### Computed degree of spin polarisation near the Fermi level, maximum atomic spin moment and mean nearest-neighbour distance of crystals that contain ruthenium

The table below lists degree of spin polarisation near the Fermi level, maximum atomic spin moment and mean nearest-neighbour distance for 13 crystals that contain ruthenium. These are calculated values, obtained with PBE using Quantum ESPRESSO.

```
crystal             degree of spin polarisation (%)  max. spin moment of an atom (μB)  mean nearest-neighbour distance (Å)
Y2AlRuO6 (Fm-3m)                              49.32                               0.5                               2.0277
Mn3Ru3Ge2 (Amm2)                              11.45                               2.6                               2.5701
Co3Ru (P-6m2)                                 32.16                               1.8                               2.5046
CoPtRu2Si4 (Pm)                               22.31                               0.4                               2.3802
BaRu2PbO6 (I-42m)                             26.31                               1.0                               2.1502
KLaRu2O6 (P4/mmm)                             13.73                               0.3                               2.1179
NaLaRu2O6 (P4/mmm)                            13.38                               0.3                               2.1052
CoRhRu2 (P-6m2)                                2.34                               1.3                               2.5813
PdRu4Si (P-6m2)                                5.30                               0.7                               2.5275
Ti2FeRuO6 (R3)                                99.28                               3.3                               1.9546
Co2AgRu (P3m1)                                12.11                               1.8                               2.5162
AlFeNiRu (F-43m)                              63.69                               3.0                               2.5473
CoIr2Ru (C2/m)                                 8.75                               1.3                               2.6521
```

If you compare degrees of spin polarisation near the Fermi level and mean nearest-neighbour distances, the crystals with the higher degrees of spin polarisation near the Fermi level mostly have the smaller mean nearest-neighbour distances. The trend does not hold everywhere. AlFeNiRu has a higher degree of spin polarisation near the Fermi level than NaLaRu2O6 (63.69 % vs. 13.38 %), and still its mean nearest-neighbour distance (2.5473 Å) is larger than that of NaLaRu2O6 (2.1052 Å). The largest mean nearest-neighbour distance in the table belongs to CoIr2Ru (2.6521 Å), and the smallest to Ti2FeRuO6 (1.9546 Å).